### Surface energy and mean nearest-neighbour distance of films with (0001) faces

The table below holds surface energy and mean nearest-neighbour distance for 19 films with (0001) faces. All values were calculated with PET-MAD-S 1.6 using UPET.

| crystal | crystal structure | film | surface energy (J/m²) | mean nearest-neighbour distance (Å) |
|---|---|---|---|---|
| Li3Bi(0001) | P6_3/mmc | 4.2 Å | 0.395 | 2.6779 |
| WPb2(0001) | P6_222 | 5.0 Å | 0.443 | 2.7726 |
| Te(0001) | P3_221 | 21.9 Å | 0.503 | 2.7797 |
| Li(0001) | R-3m | 7.4 Å | 0.514 | 3.0194 |
| Mg(0001) | hcp | 5.2 Å | 0.642 | 3.1876 |
| ZrCu2P2(0001) | P-3m1 | 18.3 Å | 0.830 | 2.3544 |
| Ag(0001) | hcp | 18.8 Å | 0.898 | 2.9023 |
| Al(0001) | hcp | 11.7 Å | 0.923 | 2.8161 |
| LaAu3(0001) | P6_3/mmc | 9.4 Å | 0.992 | 2.9489 |
| Cu3Sn(0001) | P6_3/mmc | 4.2 Å | 1.076 | 2.5672 |
| HfSn2(0001) | P6_222 | 7.6 Å | 1.316 | 2.9859 |
| In2O3(0001) | R-3c | 9.7 Å | 1.393 | 2.0770 |
| NbGe2(0001) | P6_222 | 11.4 Å | 1.782 | 2.6479 |
| Zr3Hf(0001) | P6_3/mmc | 7.6 Å | 1.883 | 3.0811 |
| Ti(0001) | hcp | 9.2 Å | 2.192 | 2.7555 |
| NbSi2(0001) | P6_222 | 6.6 Å | 2.266 | 2.5527 |
| TaSi2(0001) | P6_222 | 4.4 Å | 2.287 | 2.5342 |
| Zr(0001) | P6/mmm | 11.5 Å | 2.289 | 2.9878 |
| Rh(0001) | hcp | 6.6 Å | 2.352 | 2.6456 |

The highest surface energy belongs to Rh(0001) (2.352 J/m²) and the lowest to Li3Bi(0001) (0.395 J/m²). In this set, mean nearest-neighbour distance does not follow surface energy in any clear way.